## Table: change in volume per atom and distance to the site's neighbours of point defects in crystals that contain tellurium

The table lists change in volume per atom and distance to the site's neighbours for 11 point defects in crystals that contain tellurium. All values were calculated with PBE in Quantum ESPRESSO 7.5.

```
crystal,crystal structure,defect,change in volume (%),mean distance to neighbours (Å)
Cd3Hg4Te7,R3m,4.76% P,-1.7,2.541
ZrTe,NiAs type,"Cl-doped, cell of 36 atoms",-1.1,2.873
Al2CdTe4,I-4,"Li-doped, cell of 35 atoms",-1.0,2.774
CoNiTe2,P-3m1,16.7% Sb,-1.0,2.639
Li2GaPTe,P4/mmm,25% Si,-0.9,2.416
LaTeF,P4/nmm,"Sb-doped, cell of 24 atoms",-0.2,3.506
Mg2BeCd2Te5,R3m,"Sb-doped, cell of 30 atoms",-0.2,2.769
CoTe2,Pnnm,25% Ni,0.9,2.638
Zn3Cd3TeS5,P3m1,"Al-doped, cell of 36 atoms",1.1,2.348
CdHgTeSe,Pmm2,25% Cl,1.8,3.094
Li2ZrTeO6,R3,25% Pb,10.9,2.454
```

The largest distance to the site's neighbours in the table belongs to Sb-doped LaTeF. The smallest belongs to Al-doped Zn3Cd3TeS5. Is distance to the site's neighbours related to change in volume per atom in this table? Not in any clear way.